Data set on point defects in crystals that contain sulfur, with change in volume per atom and distance to the site's neighbours

This entry records change in volume per atom and distance to the site's neighbours of 18 point defects in crystals that contain sulfur. The values were calculated with PET-OMat-S, using UPET.

| crystal | crystal structure | defect | change in volume (%) | mean distance to neighbours (Å) |
|---|---|---|---|---|
| KYS2 | R-3m | 7.14% As | 1.350 | 2.8729 |
| GaInS3 | Cm | 25% Ti | 1.431 | 2.3278 |
| Zn3SeS2 | P3m1 | Cl-doped, cell of 48 atoms | 0.392 | 2.6761 |
| Mg2SeS | P-4m2 | Sb-doped, cell of 32 atoms | 2.037 | 2.7493 |
| LaCuSO | Cmme | 25% Mg, +0.5% biaxial strain in the (110) plane | 2.064 | 2.4627 |
| SrSnS3 | Pnma | In-doped, cell of 40 atoms | 0.066 | 2.6635 |
| Ca3GeS | Pnma | 25% N | −4.595 | 2.4779 |
| Cd2HgSeS2 | P3m1 | 25% In | 2.427 | 2.6489 |
| HgS | zinc blende | 12.5% Cl | 3.614 | 2.9109 |
| CdSbS2Cl | Pnma | 12.5% Se | 0.007 | 2.6447 |
| Ti2SeS | Pmm2 | P-doped, +1.2% biaxial strain in the (010) plane, cell of 32 atoms | 0.198 | 2.4872 |
| SnPbTeS | R3m | 14.3% Cl | 0.095 | 3.2520 |
| Cd2SeS | P-4m2 | 25% Mn | −4.327 | 2.4815 |
| KY2CuS4 | Cmcm | N-doped, cell of 32 atoms | −2.571 | 2.5040 |
| Co3S4 | Fd-3m | 16.7% Al | 6.936 | 2.2713 |
| CdS | R3m | 4.76% N | −1.811 | 2.2032 |
| Cd3Se2S | P3m1 | 25% Sb | 2.652 | 2.8582 |
| Pb3Se2S | Immm | Ga-doped, cell of 30 atoms | −0.924 | 3.0657 |

Of the crystals listed, SnPbTeS with 14.3% Cl had the largest distance to the site's neighbours, 3.2520 Å, and CdS with 4.76% N the smallest distance to the site's neighbours, 2.2032 Å. No clear relation between distance to the site's neighbours and change in volume per atom was found in this table. With a distance to the site's neighbours of 2.4627 Å, LaCuSO with 25% Mg was close to N-doped KY2CuS4 at 2.5040 Å. In change in volume per atom, however, the two stood apart, at 2.064 % and −2.571 %.